The volume per atom and formation energy of crystals that contain silicon

Calculations with PBEsol in VASP 6.6.1 supplied the volume per atom and formation energy for the 9 crystals that contain silicon listed here.

| crystal | structure | volume per atom (Å³) | formation energy (eV/atom) |
|---|---|---|---|
| TiSiSnC | Pmm2 | 17.01 | 0.41 |
| SiSnPb2P4 | I-4 | 23.79 | 0.07 |
| BaSrSi4 | I-4m2 | 23.45 | −0.40 |
| TiVSi2Ge2 | C2 | 13.97 | −0.47 |
| Co2NiSi6 | P-3m1 | 12.59 | −0.57 |
| LaNi2Si | R-3m | 16.92 | −0.69 |
| Ti3Nb3Si2C4 | P3m1 | 12.25 | −0.79 |
| Zn2SiH2O5 | Imm2 | 11.49 | −1.79 |
| WSiO4 | I-4m2 | 10.74 | −2.05 |

Of all the entries, SiSnPb2P4 shows the largest volume per atom and WSiO4 the smallest: 23.79 Å³ against 10.74 Å³. A higher formation energy usually goes along with a larger volume per atom, although the pattern is not strict. The trend fails for TiSiSnC against SiSnPb2P4: TiSiSnC leads in formation energy (0.41 eV/atom against 0.07 eV/atom), but its volume per atom is smaller (17.01 Å³ against 23.79 Å³).